### Mean nearest-neighbour distance, work function and maximum atomic spin moment for a set of films with (10-10) faces

The following table presents calculated values of the mean nearest-neighbour distance, work function and maximum atomic spin moment for 7 films with (10-10) faces. The calculations were performed in Quantum ESPRESSO 7.5 with PBEsol.

```
crystal         crystal structure    film  mean nearest-neighbour distance (Å)  work function (eV)  max. spin moment of an atom (μB)
MnPdTe2(10-10)              P-3m1   3.6 Å                                2.740                4.69                             3.977
CrPdSb2(10-10)              P-3m1   7.1 Å                                2.673                4.74                             3.023
MnSb(10-10)             NiAs type   3.4 Å                                2.642                4.60                             3.356
MnFeTe2(10-10)              P-3m1  10.6 Å                                2.567                4.64                             3.506
NiPd(10-10)                  R-3m   6.1 Å                                2.461                5.04                             0.928
NbMnP2(10-10)               P-3m1  11.3 Å                                2.339                4.94                             2.406
Be2Fe(10-10)             P6_3/mmc   7.2 Å                                2.138                4.88                             2.322
```

A tendency can be observed for the maximum atomic spin moment to be larger in crystals whose mean nearest-neighbour distance is larger, though not without exceptions. Compared with MnFeTe2(10-10), CrPdSb2(10-10) has the larger mean nearest-neighbour distance (2.673 Å against 2.567 Å) and nevertheless the smaller maximum atomic spin moment (3.023 μB against 3.506 μB), contrary to the tendency.